For this exercise we calculated the band gaps of 12 crystals that contain potassium with HSE06@PBE, using GPAW 26.7.0, and collected the results in the table. We did not relax the structures again, since they had already been relaxed with PBEsol. No calculation is behind the mean atomic mass. The formula of each crystal determines it.

```
crystal              band gap (eV)  mean atomic mass (u)
K8Si3SnO12 (Pm)              4.755                    29
KNbO3 (P4mm)                 3.484                    36
KBiS2 (R-3m)                 2.144                    78
KNa2TlF6 (Fm-3m)             5.287                    40
KNbO3 (R3m)                  3.992                    36
K2SnCl6 (Fm-3m)              3.733                    46
KBeSb (P6_3mc)               1.177                    57
KNaF2 (P4/mmm)               7.819                    25
K3Bi (P6_3/mmc)              0.593                    82
K2Se (antifluorite)          3.021                    52
RbKPtCl6 (F-43m)             3.200                    59
K2SnCl6 (P4/mnc)             4.066                    46
```

- Crystals with a larger band gap mostly have a lower mean atomic mass, although this is a tendency rather than a strict rule.
- Compare K2SnCl6 (P4/mnc) with KNbO3 (P4mm). Although K2SnCl6 (P4/mnc) has the larger band gap of the two (4.066 eV against 3.484 eV), its mean atomic mass of 46 u is higher than the 36 u of KNbO3 (P4mm).
- The band gap is largest for KNaF2, at 7.819 eV, and smallest for K3Bi, at 0.593 eV.